Films that contain titanium: mean nearest-neighbour distance and surface energy

This table holds calculated mean nearest-neighbour distance and surface energy for 12 films that contain titanium. The method was PET-OMat-S+D3(BJ), and the program UPET.

```
crystal,crystal structure,film,mean nearest-neighbour distance (Å),surface energy (J/m²)
Ti2GaPt2Sb(110),I-42d,6.4 Å,2.5575,2.1
TiO2(001),I4_1/amd,12.0 Å,1.9405,1.3
TiSnS4(110),Imma,10.0 Å,2.3806,0.5
Ti3Pt3SiGe2(100),I-4m2,6.3 Å,2.5013,2.5
Sr2TiSnO6(100),I4/m,5.6 Å,2.0201,1.1
ZrTiO4(001),P2/c,5.2 Å,1.9085,1.2
TiSiC2(11-20),P6_3mc,4.9 Å,1.8717,2.3
MgTi2O5(001),Cmcm,10.1 Å,1.8488,1.4
Li2TiO3(010),C2/c,4.3 Å,1.9078,2.7
HfTiO4(100),Pmma,7.8 Å,1.9254,1.0
Ti2NiPtSi2(010),Pmc2_1,14.5 Å,2.4065,3.0
TiBrCl(100),P4/nmm,6.9 Å,2.6095,0.4
```

Of all entries, TiBrCl(100) has the largest mean nearest-neighbour distance (2.6095 Å) and MgTi2O5(001) the smallest (1.8488 Å). The surface energy does not follow the mean nearest-neighbour distance in any evident way here. Although TiSnS4(110) and Ti2NiPtSi2(010) are close in mean nearest-neighbour distance, at 2.3806 Å and 2.4065 Å, their surface energy is 0.5 J/m² and 3.0 J/m² respectively.